Calculated mean nearest-neighbour distance, density and formation energy for crystals of space group Cm

For 7 crystals of space group Cm the calculated mean nearest-neighbour distance, density and formation energy are given below. The calculations used PBE and were run in SIESTA 5.4.2. The mean atomic masses were worked out from the formulas alone.

```
crystal,mean nearest-neighbour distance (Å),mean atomic mass (u),density (g/cm³),formation energy (eV/atom)
Si8GeSnPb2,2.467,69.2,4.5,0.26
Ge3TeSeS,2.653,76.1,4.9,-0.20
Sn3TeSeS,2.901,99.1,5.5,-0.40
TiTa2PbSe8,2.480,104.1,6.2,-0.62
In3SbTe5Se,2.929,118.3,6.2,-0.27
Pb3TeSeS,3.018,143.4,7.5,-0.53
Ta4AsP3,2.547,111.5,11.3,-0.83
```

The density is highest for Ta4AsP3, with 11.3 g/cm³, and lowest for Si8GeSnPb2, with 4.5 g/cm³. There is a tendency for the density to go down as the formation energy goes up, with some exceptions. Compare In3SbTe5Se and Sn3TeSeS: formation energy -0.27 eV/atom and -0.40 eV/atom, density 6.2 g/cm³ and 5.5 g/cm³. Here the crystal with the higher formation energy has the higher density, against the trend. When one element is replaced by the next one down its group, the density goes up every time: Ge3TeSeS 4.9 g/cm³, Sn3TeSeS 5.5 g/cm³, Pb3TeSeS 7.5 g/cm³.